**Calculated electron affinity, ionisation energy and band gap for films that contain arsenic**

We look at 10 films that contain arsenic in this table. The electron affinity, ionisation energy and band gap were calculated with PBE, using GPAW. The geometry of each crystal was relaxed earlier, using PBEsol.

\begin{tabular}{lrrrrr}
\hline
crystal & crystal structure & film & electron affinity (eV) & ionisation energy (eV) & band gap (eV) \\
\hline
GaTlAsP(11-20) & P3m1 & 4.1 Å & 3.739 & 5.416 & 1.7 \\
AlGaAsN(11-20) & R3m & 3.5 Å & 3.102 & 5.325 & 2.2 \\
Ga3AsP2(100) & Imm2 & 7.8 Å & 4.082 & 5.234 & 1.2 \\
Zn2AsI(11-20) & P3m1 & 8.3 Å & 3.528 & 5.153 & 1.6 \\
Ga2InAs3(110) & Cmc2\_1 & 8.0 Å & 3.751 & 5.099 & 1.3 \\
Ga2SbAs(10-10) & – & 8 Å, As at the surface & 4.353 & 5.084 & 0.7 \\
Ga2InAsP2(010) & Imm2 & 18.0 Å & 4.379 & 5.005 & 0.6 \\
AlIn5As6(010) & Cm & 12.7 Å & 4.130 & 4.918 & 0.8 \\
In4SbAsP2(010) & Cm & 6.4 Å & 4.415 & 4.847 & 0.4 \\
Ga2AsN(11-20) & R3m & 5.4 Å & 4.456 & 4.830 & 0.4 \\
\hline
\end{tabular}

The 4 crystals that contain indium have a mean band gap of 0.8 eV. For the others the mean is 1.3 eV. The band gap and the electron affinity mostly move in opposite directions here. Where the band gap is larger, the electron affinity is usually smaller. Compare GaTlAsP(11-20) with Zn2AsI(11-20). The band gap is 1.7 eV for GaTlAsP(11-20) and 1.6 eV for Zn2AsI(11-20). By the tendency, you would expect the opposite of what we find: the electron affinity of GaTlAsP(11-20) is larger, 3.739 eV against 3.528 eV.